Values of mean nearest-neighbour distance, band gap, density of states near the Fermi level and work function for a set of films that contain arsenic

Below are the mean nearest-neighbour distance, band gap, density of states near the Fermi level and work function of 7 films that contain arsenic, all calculated with PBE in GPAW.

```json
[
  {"crystal": "YAs(001)", "crystal structure": "rock salt", "film": "17.5 Å", "mean nearest-neighbour distance (Å)": 2.88, "band gap (eV)": 0.000, "DOS within 0.2 eV of the Fermi level (states/eV per atom)": 0.09, "work function (eV)": 4.07},
  {"crystal": "AlIn2As3(001)", "crystal structure": "–", "film": "8 Å, In at the surface", "mean nearest-neighbour distance (Å)": 2.65, "band gap (eV)": 0.000, "DOS within 0.2 eV of the Fermi level (states/eV per atom)": 0.43, "work function (eV)": 4.24},
  {"crystal": "BaPd2As2(100)", "crystal structure": "I4/mmm", "film": "9.0 Å", "mean nearest-neighbour distance (Å)": 2.67, "band gap (eV)": 0.000, "DOS within 0.2 eV of the Fermi level (states/eV per atom)": 0.46, "work function (eV)": 3.72},
  {"crystal": "Ti2GaAs3(11-20)", "crystal structure": "P-6m2", "film": "7.2 Å", "mean nearest-neighbour distance (Å)": 2.49, "band gap (eV)": 0.000, "DOS within 0.2 eV of the Fermi level (states/eV per atom)": 0.48, "work function (eV)": 4.76},
  {"crystal": "CoCuAs4(110)", "crystal structure": "P-1", "film": "11.6 Å", "mean nearest-neighbour distance (Å)": 2.37, "band gap (eV)": 0.000, "DOS within 0.2 eV of the Fermi level (states/eV per atom)": 0.53, "work function (eV)": 4.77},
  {"crystal": "AlAs(001)", "crystal structure": "–", "film": "8 Å, Al at the surface", "mean nearest-neighbour distance (Å)": 2.60, "band gap (eV)": 0.000, "DOS within 0.2 eV of the Fermi level (states/eV per atom)": 0.55, "work function (eV)": 4.83},
  {"crystal": "Mn2As(001)", "crystal structure": "P4/nmm", "film": "19.0 Å", "mean nearest-neighbour distance (Å)": 2.46, "band gap (eV)": 0.000, "DOS within 0.2 eV of the Fermi level (states/eV per atom)": 0.89, "work function (eV)": 3.57}
]
```

There is a tendency for a larger mean nearest-neighbour distance to come with a lower density of states near the Fermi level. Against this, BaPd2As2(100) has a larger mean nearest-neighbour distance than AlIn2As3(001) (2.67 Å against 2.65 Å), while its density of states near the Fermi level is higher: 0.46 states/eV per atom against 0.43 states/eV per atom. The largest mean nearest-neighbour distance belongs to YAs(001) (2.88 Å), while CoCuAs4(110) has the smallest (2.37 Å).